Lattice parameter a, density of states near the Fermi level and elastic constant C11 of crystals of space group Pm-3m that contain nitrogen

We calculated the lattice parameter a, density of states near the Fermi level and elastic constant C11 of 13 crystals of space group Pm-3m that contain nitrogen at the PBEsol level with Quantum ESPRESSO. The values are listed in the table below.

| crystal | a (Å) | DOS within 0.2 eV of the Fermi level (states/eV per atom) | C11 (GPa) |
|---|---|---|---|
| La3AlN | 5.0317 | 0.51 | 146.9 |
| YIn3N4 | 4.7076 | 0.10 | 291.0 |
| GaCd3N | 4.5446 | 0.59 | 92.5 |
| Sc4CN3 | 4.5065 | 0.24 | 391.7 |
| Hf3CuN4 | 4.4478 | 0.29 | 537.5 |
| Sc3InN | 4.4162 | 0.46 | 235.1 |
| Sc3MoN | 4.3422 | 1.03 | 209.8 |
| HfTi3CN3 | 4.3144 | 0.34 | 643.7 |
| NbSi3N4 | 4.2796 | 0.42 | 366.7 |
| Ti4C3N | 4.2689 | 0.22 | 585.8 |
| Nb4N | 4.2523 | 0.96 | 262.6 |
| Ti4CN3 | 4.2245 | 0.36 | 646.4 |
| Co3PbN | 3.8647 | 0.92 | 269.7 |

There is a general tendency for the density of states near the Fermi level to decrease as the elastic constant C11 increases. A comparison of Ti4CN3 and YIn3N4 runs against this tendency. Ti4CN3 has the higher elastic constant C11 of the two (646.4 GPa against 291.0 GPa), while its density of states near the Fermi level (0.36 states/eV per atom) is higher than that of YIn3N4 (0.10 states/eV per atom).